**Crystals of two elements, with calculated maximum zone-centre phonon frequencies without LO shift**

Values of maximum zone-centre phonon frequencies without LO shift for 8 crystals of two elements. They were calculated in the chgnet package with CHGNet 0.3.0. The mean atomic mass is not a calculated result. It follows from the formula.

```
crystal   structure  max. phonon at Γ, no LO shift (cm⁻¹)  mean atomic mass (u)
WO3       ReO3 type                                   506                    58
HgS        wurtzite                                   299                   116
HgS          P6_3mc                                   275                   116
NbW            Cmmm                                   167                   138
In2Te3         Imm2                                   149                   122
GaPt3    Cu3Au type                                   132                   164
Sn6O          P-31m                                   123                   104
KCl       rock salt                                   119                    37
```

There is no clear link between mean atomic mass and maximum zone-centre phonon frequency without LO shift here. WO3 has the highest maximum zone-centre phonon frequency without LO shift in the table, 506 cm⁻¹. KCl has the lowest maximum zone-centre phonon frequency without LO shift, 119 cm⁻¹.